# The minimum direct gap, ionisation energy and electron affinity of films that contain germanium from calculation

The table lists the minimum direct gap, ionisation energy and electron affinity of 15 films that contain germanium, calculated with PBE in GPAW 26.7.0.

| crystal | crystal structure | film | minimum direct gap (eV) | ionisation energy (eV) | electron affinity (eV) |
|---|---|---|---|---|---|
| CaGa2GeTe(11-20) | P6_3mc | 4.2 Å | 0.7 | 4.2 | 3.6 |
| Ge2SnPb(11-20) | R3m | 4.5 Å | 0.8 | 4.4 | 4.1 |
| GeSn(010) | P2_1/m | 8.8 Å, H-capped | 0.6 | 4.5 | 4.0 |
| SnGeSiC(11-20) | P3m1 | 3.7 Å | 0.8 | 4.7 | 4.0 |
| Ge6Sb2N4O3(110) | – | 9 Å, Sb at the surface | 1.0 | 4.8 | 4.4 |
| SiGeSn2(110) | Imm2 | 8.3 Å, H-capped | 1.1 | 4.9 | 3.8 |
| SiGe2Sn3C6(010) | Cm | 10.2 Å | 0.7 | 5.0 | 4.5 |
| SiGe3(11-20) | P3m1 | 6.0 Å, H-capped | 2.2 | 5.0 | 3.1 |
| SrCdGeTe4(100) | P-42m | 21.0 Å | 0.3 | 5.3 | 5.1 |
| CsGeBr2Cl(010) | Cm | 16.0 Å | 2.3 | 5.7 | 3.4 |
| GeSe2(110) | I-42d | 15.0 Å | 1.4 | 6.1 | 4.7 |
| ZrGeO4(100) | I-4m2 | 5.8 Å | 2.6 | 6.4 | 3.9 |
| GeO2(001) | C2/m | 19.2 Å | 1.6 | 7.4 | 5.9 |
| GeSnO4(010) | P2_1/c | 5.0 Å | 1.3 | 7.6 | 6.3 |
| BaGeF6(11-20) | R-3m | 7.5 Å | 5.7 | 9.1 | 3.4 |

Crystals with a higher ionisation energy mostly showed a larger minimum direct gap as well. The comparison of SrCdGeTe4(100) with Ge2SnPb(11-20) ran counter to this: an ionisation energy of 5.3 eV against 4.4 eV came with a minimum direct gap of 0.3 eV against 0.8 eV, so the minimum direct gap of SrCdGeTe4(100) was smaller. The largest minimum direct gap in the table was found for BaGeF6(11-20), at 5.7 eV, and the smallest for SrCdGeTe4(100), at 0.3 eV.